Using CP2K 2026.2 and LDA, the bulk modulus, Poisson's ratio and band gap were calculated for 11 crystals of space group P-43m. The results are tabulated below.

| crystal | bulk modulus (GPa) | Poisson's ratio | band gap (eV) |
|---|---|---|---|
| Si3C5 | 259.5 | 0.1513 | 1.4 |
| Ge7C | 88.9 | 0.2210 | 0.0 |
| Si3SnC4 | 205.1 | 0.1835 | 1.7 |
| GaIn3As4 | 62.3 | 0.2917 | 0.0 |
| Si7C | 114.4 | 0.2249 | 0.0 |
| Si3Ge4Sn | 76.6 | 0.2163 | 0.4 |
| Si3Ge5 | 82.6 | 0.2070 | 0.5 |
| AlIn3N4 | 158.1 | 0.3118 | 0.6 |
| B4Sb3As | 115.6 | 0.1630 | 0.8 |
| Sc3AlN4 | 165.7 | 0.3604 | 2.5 |
| Sn5C3 | 98.4 | 0.2739 | 0.0 |

Of all entries, Si3C5 shows the highest bulk modulus (259.5 GPa). At the other end stands GaIn3As4, with 62.3 GPa. A higher bulk modulus usually goes with a larger band gap in this table. One departure concerns Si7C and Si3Ge5. The bulk modulus is 114.4 GPa for Si7C and 82.6 GPa for Si3Ge5, while the band gap is 0.0 eV and 0.5 eV respectively, so the band gap of Si7C is smaller despite the higher bulk modulus. A second departure is seen for Sn5C3 relative to Si3Ge4Sn: the bulk modulus of Sn5C3 is higher, 98.4 GPa versus 76.6 GPa, whereas its band gap is smaller, 0.0 eV versus 0.4 eV. For the 3 entries that contain germanium, the bulk modulus averages 82.7 GPa. The corresponding mean for the other entries is 147.4 GPa. With LDA, calculated band gaps usually fall below the measured values.